# Films with (001) faces that contain nitrogen compared by mean nearest-neighbour distance and surface energy

The table lists the mean nearest-neighbour distance and surface energy of 11 films with (001) faces that contain nitrogen, calculated with PET-MAD-S 1.6 in UPET.

```
crystal        crystal structure    film  mean nearest-neighbour distance (Å)  surface energy (J/m²)
ZrN(001)               rock salt   9.1 Å                               2.2162                   1.40
HfN(001)               rock salt  11.3 Å                               2.2130                   1.44
Zr2TaC2N(001)             I4/mmm  20.5 Å                               2.2100                   1.87
ScInN2(001)             I4_1/amd   4.5 Å                               2.2024                   1.11
TaNb2CN2(001)               Immm  18.9 Å                               2.1566                   1.83
Nb3CN2(001)                 Immm  14.1 Å                               2.1556                   2.00
ZrTi2N3(001)                Immm  18.6 Å                               2.1157                   3.13
Ti3CN2(001)               I4/mmm  12.7 Å                               2.0894                   1.33
Ti4VN5(001)                 Immm  14.8 Å                               2.0545                   2.96
Zr2N2O(001)                 Pnma   8.4 Å                               2.0374                   2.07
TaNO(001)                   C2/m  12.9 Å                               1.9346                   1.22
```

A clear trend of the mean nearest-neighbour distance with the surface energy is not found for these crystals. The highest surface energy in the table is that of ZrTi2N3(001), 3.13 J/m², and the lowest is that of ScInN2(001), 1.11 J/m². Averaged over the 3 crystals that contain titanium, the surface energy is 2.47 J/m², compared with 1.62 J/m² for the remaining crystals.